The degree of spin polarisation near the Fermi level and maximum atomic spin moment of crystals of space group P4/mmm

Calculations with PBE in FLEUR supplied the degree of spin polarisation near the Fermi level and maximum atomic spin moment for the 13 crystals of space group P4/mmm listed here. No calculation was needed for the mean atomic mass, which is fixed by the composition of each crystal.

```
crystal,degree of spin polarisation (%),mean atomic mass (u),max. spin moment of an atom (μB)
Al2CoIr,26.88,76.28,0.34
PrLuSn6,72.77,128.52,2.16
Mn2NiAu,49.72,91.38,3.62
La2VCrO6,53.98,47.68,2.42
GaFe2Co,74.93,60.09,2.48
AlNi6Si,28.11,50.90,0.13
CoNiSn2,40.82,88.76,0.54
CaMgV2P4,72.65,36.27,1.16
FeNiO2,95.36,36.63,3.72
Fe3Ni2,34.34,56.98,2.66
V2SiN,13.69,35.99,0.54
La2NiSiO6,49.78,46.06,0.50
LaTiTeO2,7.14,69.28,0.10
```

Of all the entries, FeNiO2 shows the largest maximum atomic spin moment and LaTiTeO2 the smallest: 3.72 μB against 0.10 μB. There is a general tendency for the maximum atomic spin moment to be larger where the degree of spin polarisation near the Fermi level is higher.

The trend fails for PrLuSn6 against Mn2NiAu: PrLuSn6 leads in degree of spin polarisation near the Fermi level (72.77 % against 49.72 %), but its maximum atomic spin moment is smaller (2.16 μB against 3.62 μB). CaMgV2P4 and Fe3Ni2 form another exception: CaMgV2P4 has the higher degree of spin polarisation near the Fermi level (72.65 % against 34.34 %), yet its maximum atomic spin moment of 1.16 μB is smaller than the 2.66 μB of Fe3Ni2. A close match in degree of spin polarisation near the Fermi level does not guarantee a close match in maximum atomic spin moment. Mn2NiAu and La2NiSiO6 lie at 49.72 % and 49.78 % in the one, yet at 3.62 μB and 0.50 μB in the other. The 3 crystals that contain iron have a mean maximum atomic spin moment of 2.95 μB, the others one of 1.15 μB.